Computed distance to the site's neighbours and change in volume per atom for a set of point defects in crystals that contain selenium

The following table gathers calculated values of the distance to the site's neighbours and change in volume per atom for 12 point defects in crystals that contain selenium. All of them come from PBE+D3(BJ) calculations carried out in VASP 6.6.1.

| crystal | crystal structure | defect | mean distance to neighbours (Å) | change in volume (%) |
|---|---|---|---|---|
| Zr2HfSe4S2 | P3m1 | Bi-doped, cell of 36 atoms | 3.05 | 0.59 |
| GaInSe2 | R3m | 7.14% Sb | 2.76 | 0.75 |
| WMoTeSe3 | P3m1 | P-doped, cell of 24 atoms | 2.40 | -2.11 |
| Sn3Se5S | P3m1 | P-doped, cell of 36 atoms | 2.61 | -1.82 |
| NbWTeSe3 | P3m1 | Ti-doped, cell of 24 atoms | 2.66 | -0.23 |
| Zr2Hf2Se5S3 | P3m1 | 6.67% Cl | 2.69 | -0.53 |
| BiSb3Se6 | R3m | 16.7% Br | 2.97 | 4.57 |
| NbWSe2S2 | P-6m2 | 12.5% P | 2.45 | -0.69 |
| TiSnSe4 | P2_1/m | 25% In | 2.74 | -1.17 |
| PtSeS | P3m1 | Ti-doped, cell of 24 atoms | 2.58 | 0.49 |
| Se5S | C2 | Sb-doped, cell of 36 atoms | 2.61 | -0.74 |
| W3MoSe4S4 | P-6m2 | 25% P | 2.42 | -2.06 |

Of the crystals in the table, BiSb3Se6 with 16.7% Br has the largest change in volume per atom, at 4.57 %, and P-doped WMoTeSe3 the smallest, at -2.11 %. On the whole, the distance to the site's neighbours is larger in crystals whose change in volume per atom is larger, although not in every case. A counterexample is provided by Ti-doped PtSeS and TiSnSe4 with 25% In. With a change in volume per atom of 0.49 %, Ti-doped PtSeS lies above TiSnSe4 with 25% In at -1.17 %, but its distance to the site's neighbours, at 2.58 Å, is smaller than the 2.74 Å found for TiSnSe4 with 25% In.